Listed here are 14 films with (010) faces together with their maximum atomic spin moment, mean nearest-neighbour distance and density of states near the Fermi level. All values were obtained from PBEsol calculations carried out in Quantum ESPRESSO.

| crystal | crystal structure | film | max. spin moment of an atom (μB) | mean nearest-neighbour distance (Å) | DOS within 0.2 eV of the Fermi level (states/eV per atom) |
|---|---|---|---|---|---|
| MnFeCo2(010) | – | 8 Å, Mn at the surface | 3.1 | 2.37 | 0.955 |
| NbVO4(010) | Pmma | 3.9 Å | 0.9 | 1.83 | 0.291 |
| CoNiPt(010) | Imm2 | 7.2 Å | 2.0 | 2.47 | 1.346 |
| TiVO4(010) | Cmmm | 13.0 Å | 0.8 | 1.86 | 0.373 |
| Nb2CrCN2(010) | Imm2 | 6.5 Å | 2.0 | 2.06 | 0.460 |
| FeCoB2(010) | Pmc2_1 | 11.7 Å | 2.0 | 1.92 | 0.727 |
| Hf2V2SeO7(010) | – | 13 Å, Se at the surface | 1.1 | 1.99 | 0.569 |
| CrPbO4(010) | Cmmm | 10.1 Å | 1.7 | 1.95 | 0.477 |
| CoNi2Pt2(010) | Imm2 | 3.6 Å | 2.1 | 2.39 | 1.547 |
| Fe3Co(010) | Cmmm | 7.9 Å | 2.7 | 2.39 | 0.887 |
| FeCo(010) | Cmmm | 6.0 Å | 2.8 | 2.38 | 0.864 |
| Hf2V2SO7(010) | – | 13 Å, S at the surface | 1.0 | 1.98 | 0.543 |
| FeNiB(010) | Ima2 | 5.0 Å | 2.5 | 2.00 | 0.849 |
| HfVO4(010) | – | 13 Å, O at the surface | 0.9 | 1.92 | 0.513 |

Across the table, the maximum atomic spin moment is usually larger where the density of states near the Fermi level is higher. Against this tendency, the maximum atomic spin moment of CoNiPt(010) is smaller than that of FeCo(010), 2.0 μB as opposed to 2.8 μB, even though CoNiPt(010) has the higher density of states near the Fermi level of the two (1.346 states/eV per atom as opposed to 0.864 states/eV per atom). Taken as a group, the 5 crystals that contain vanadium average 0.9 μB in maximum atomic spin moment. The others average 2.3 μB.